**Table of band gap, ionisation energy and electron affinity, films that contain cadmium**

Below are 15 films that contain cadmium with their band gap, ionisation energy and electron affinity. Each value was computed in GPAW 26.7.0 at the HSE06@PBE level. The crystal structures were relaxed beforehand with PBEsol.

| crystal | crystal structure | film | band gap (eV) | ionisation energy (eV) | electron affinity (eV) |
|---|---|---|---|---|---|
| Cd2TeSe(11-20) | R3m | 6.7 Å | 2.165 | 5.86 | 3.70 |
| Cd2HgSe2S(100) | Imm2 | 4.3 Å | 2.386 | 6.17 | 3.79 |
| MgZnCd2S4(11-20) | P3m1 | 4.0 Å | 3.822 | 7.07 | 3.25 |
| CdHgS2(10-10) | P6_3mc | 3.6 Å | 2.164 | 6.12 | 3.96 |
| CdS(10-10) | wurtzite | 14.3 Å | 2.288 | 6.57 | 4.29 |
| CdTe(10-10) | wurtzite | 15.9 Å | 1.852 | 5.65 | 3.80 |
| CaCd2Sb2(10-11) | P-3m1 | 14.2 Å | 1.026 | 4.60 | 3.57 |
| MgCd2S3(11-20) | P3m1 | 4.1 Å | 3.488 | 6.89 | 3.40 |
| Mg3Cd2O5(010) | Immm | 8.9 Å | 3.104 | 6.25 | 3.14 |
| MgCdTe2(110) | I-42d | 4.6 Å | 3.111 | 6.10 | 2.99 |
| Mg2Zn5Cd3O10(11-20) | – | 8 Å, Mg at the surface | 2.662 | 6.99 | 4.33 |
| CdGeP2(110) | I-42d | 6.1 Å | 1.181 | 5.85 | 4.67 |
| ZnCd3HgTe5(010) | Cm | 4.5 Å | 2.569 | 5.69 | 3.12 |
| ZnCd2SeS2(010) | Imm2 | 6.1 Å | 2.575 | 6.15 | 3.58 |
| CdZnS2(11-20) | R3m | 3.9 Å | 3.438 | 6.80 | 3.36 |

In most cases, where the ionisation energy is higher, the band gap is larger. The trend fails for CdS(10-10) against MgCdTe2(110). Ionisation energy: 6.57 eV and 6.10 eV. Band gap: 2.288 eV and 3.111 eV. The band gap of CdS(10-10) is smaller despite the higher ionisation energy. The 5 crystals that contain magnesium have a mean band gap of 3.237 eV. The rest average 2.164 eV.